# The gap between filled and empty levels, maximum atomic spin moment and distance to the site's neighbours of vanadium-doped crystals that contain oxygen

We calculated the gap between filled and empty levels, maximum atomic spin moment and distance to the site's neighbours of 14 vanadium-doped crystals that contain oxygen. The method was r2SCAN, and the program was the unnamed code. The results fill the table below.

```
crystal     crystal structure                     defect  gap between filled and empty levels (eV)  max. spin moment of an atom (μB)  mean distance to neighbours (Å)
BaSr2Ti3O9              P-3m1  V-doped, cell of 45 atoms                                       0.0                             0.665                            1.932
MgZnW2O8                   P2  V-doped, cell of 48 atoms                                       0.0                             0.218                            1.921
Na2MoO4                spinel  V-doped, cell of 56 atoms                                       0.0                             0.220                            1.716
In2O3                    R-3c  V-doped, cell of 40 atoms                                       0.0                             1.602                            2.064
NiO                      R-3m  V-doped, cell of 52 atoms                                       0.2                             2.281                            2.118
HfSiO4               I4_1/amd  V-doped, cell of 48 atoms                                       0.4                             0.769                            1.756
GeO2                   P3_121  V-doped, cell of 27 atoms                                       0.8                             0.791                            1.782
HfO2                 P4_2/nmc  V-doped, cell of 48 atoms                                       0.8                             0.818                            1.824
Sr2SnO4                  Cmce  V-doped, cell of 28 atoms                                       0.9                             0.851                            1.950
BaZrO3                 I4/mcm  V-doped, cell of 40 atoms                                       1.0                             0.844                            1.993
Ba2SnO4                I4/mmm  V-doped, cell of 35 atoms                                       1.1                             0.855                            1.975
ZrO2                   Pca2_1  V-doped, cell of 48 atoms                                       1.2                             0.824                            2.122
ZrTiPb2O6                P4mm  V-doped, cell of 40 atoms                                       1.3                             0.698                            1.672
MgO                 rock salt  V-doped, cell of 54 atoms                                       2.1                             2.366                            2.140
```

V-doped MgO has the largest maximum atomic spin moment in the table, at 2.366 μB. V-doped MgZnW2O8 has the smallest, at 0.218 μB. In most cases, the crystal with the larger distance to the site's neighbours also has the larger maximum atomic spin moment.

V-doped BaSr2Ti3O9 and V-doped GeO2 go against the trend. The distance to the site's neighbours is 1.932 Å for V-doped BaSr2Ti3O9 and 1.782 Å for V-doped GeO2. But the maximum atomic spin moment is 0.665 μB for V-doped BaSr2Ti3O9 and 0.791 μB for V-doped GeO2, so it is smaller for V-doped BaSr2Ti3O9. V-doped MgZnW2O8 breaks the pattern too when set beside V-doped HfSiO4. It has the larger distance to the site's neighbours of the two, 1.921 Å against 1.756 Å. Its maximum atomic spin moment of 0.218 μB is still smaller than the 0.769 μB found for V-doped HfSiO4. V-doped NiO and V-doped ZrO2 have nearly the same distance to the site's neighbours, 2.118 Å and 2.122 Å. Their maximum atomic spin moment differs clearly, though: 2.281 μB against 0.824 μB.